Results for films with (100) faces: density of states near the Fermi level and surface energy

Below are the calculated density of states near the Fermi level and surface energy of 19 films with (100) faces. The calculations used LDA as implemented in the unnamed code.

```
crystal           crystal structure    film  DOS within 0.2 eV of the Fermi level (states/eV per atom)  surface energy (J/m²)
TaW(100)                       Cmmm   9.6 Å                                                      1.185                    3.9
TaNbN2(100)                    Imm2   8.7 Å                                                      0.530                    3.5
TiW(100)                       Cmmm   4.7 Å                                                      1.075                    3.0
Nb2MoN3(100)                   Cmcm  13.1 Å                                                      0.445                    2.9
Ir5Ru(100)                     C2/m   8.8 Å                                                      0.845                    2.9
ZrHfC(100)                   Pmn2_1   5.0 Å                                                      0.776                    2.8
Co3Pd2PtO6(100)                C2/m   6.3 Å                                                      0.724                    2.5
NiGe(100)                      Pnma  10.5 Å                                                      0.435                    2.2
CoGe(100)                      C2/m   5.6 Å                                                      0.820                    2.2
Hf4CN2(100)                  I4/mmm  11.2 Å                                                      0.490                    2.0
TiAg(100)                    P4/nmm   7.1 Å                                                      0.906                    2.0
TiIrO4(100)                    Cmmm   9.5 Å                                                      0.609                    1.8
TiCoNiSi6(100)                 I4mm   7.2 Å                                                      0.425                    1.8
Si2Ge3C(100)                   Imm2   5.5 Å                                                      0.390                    1.3
SrLaCuO4(100)                  I4mm   9.5 Å                                                      0.351                    1.3
TiGe2(100)                     Fddd   4.9 Å                                                      0.533                    1.3
Ni2SiGe(100)                   P2_1  13.6 Å                                                      0.379                    0.8
TiVO4(100)                     Cmmm  12.8 Å                                                      0.349                    0.7
Al3GaIn2As6(100)               C2/m  13.6 Å                                                      0.304                    0.7
```

As a rule, though not without exceptions, the surface energy is higher for crystals whose density of states near the Fermi level is higher. A departure from this pattern is seen for TiAg(100) and TaNbN2(100). Their densities of states near the Fermi level are 0.906 states/eV per atom and 0.530 states/eV per atom, so TiAg(100) has the higher density of states near the Fermi level, but the surface energies are 2.0 J/m² and 3.5 J/m², so the surface energy of TiAg(100) is lower. Here, too, the tendency does not hold. For CoGe(100), the density of states near the Fermi level is higher than for Nb2MoN3(100) (0.820 states/eV per atom and 0.445 states/eV per atom), whereas the surface energy is lower (2.2 J/m² and 2.9 J/m²).